Computed ionisation energy, band gap and electron affinity of sheets that contain phosphorus

I ran HSE06 calculations in VASP for 7 sheets that contain phosphorus, and the table gives their ionisation energy, band gap and electron affinity. I took the structures from an earlier relaxation with rev-vdW-DF2.

\begin{tabular}{lrrrr}
\hline
crystal & form & ionisation energy (eV) & band gap (eV) & electron affinity (eV) \\
\hline
CdPSe3 & single layer & 6.3 & 2.38 & 3.9 \\
CrPS4 & 2 layers & 6.6 & 2.10 & 4.5 \\
Ti2Tl2AsPSe10 & 2 layers & 6.1 & 1.59 & 4.5 \\
B3P2N & single layer & 4.7 & 1.53 & 3.2 \\
GePbPBr & single layer & 5.5 & 1.23 & 4.3 \\
CrPSe4 & single layer & 6.0 & 1.16 & 4.8 \\
BP & 3 layers & 5.5 & 0.56 & 4.9 \\
\hline
\end{tabular}

Where the band gap is larger, the ionisation energy is mostly higher too. B3P2N does not follow this: its band gap is larger than that of CrPSe4 (1.53 eV against 1.16 eV), yet its ionisation energy is lower (4.7 eV against 6.0 eV).